# Defect formation energy, maximum shift of a host atom and outward shift of the neighbours of point defects in crystals that contain titanium

The table lists the defect formation energy, maximum shift of a host atom and outward shift of the neighbours of 10 point defects in crystals that contain titanium. All values were calculated with PET-OMAD-S in UPET.

```
crystal,crystal structure,defect,defect formation energy (eV),max. shift of a host atom (Å),mean outward shift of neighbours (Å)
TiTa3Nb2N6,Amm2,"Nb vacancy (site 1 of 2), cell of 23 atoms",2.14,0.063,0.058
TiNbCN,C2/m,"Ti vacancy, cell of 31 atoms",5.11,0.124,0.060
Zr4TiC5,C2/m,"Zr vacancy (site 1 of 2), cell of 29 atoms",9.37,0.169,0.108
Hf2Ti2NbN5,R3m,"Hf-on-Nb antisite, cell of 40 atoms",-1.57,0.095,-0.009
Ti2GaC,P6_3/mmc,"Ti-on-Ga antisite, cell of 32 atoms",1.30,0.087,0.010
HfTiN2,P4/mmm,"N vacancy (next to 4 Hf and 2 Ti), cell of 31 atoms",3.46,0.048,0.019
TiTaNbN3,P-6,"Ti vacancy, cell of 35 atoms",5.92,0.102,0.079
TiMo2Si6,C222,"Mo vacancy, cell of 35 atoms",3.40,0.149,-0.074
Ti2TaNbC4,P2/m,"Ti vacancy (site 2 of 2), cell of 31 atoms",6.94,0.082,0.041
Ti2CN,R-3m,"N-on-C antisite, cell of 28 atoms",-2.01,0.014,0.011
```

The outward shift of the neighbours and the defect formation energy mostly rise together. A crystal with a larger outward shift of the neighbours usually has a higher defect formation energy. Compare the N-on-C antisite in Ti2CN and the Mo vacancy in TiMo2Si6. The outward shift of the neighbours is larger for the N-on-C antisite in Ti2CN, 0.011 Å against −0.074 Å. Still, the defect formation energy of the N-on-C antisite in Ti2CN is lower, −2.01 eV against 3.40 eV. The Zr vacancy in Zr4TiC5 has the highest defect formation energy in the table, 9.37 eV. The lowest defect formation energy belongs to the N-on-C antisite in Ti2CN, with −2.01 eV. The defects are neutral. Their energies are for atoms exchanged with the pure elements.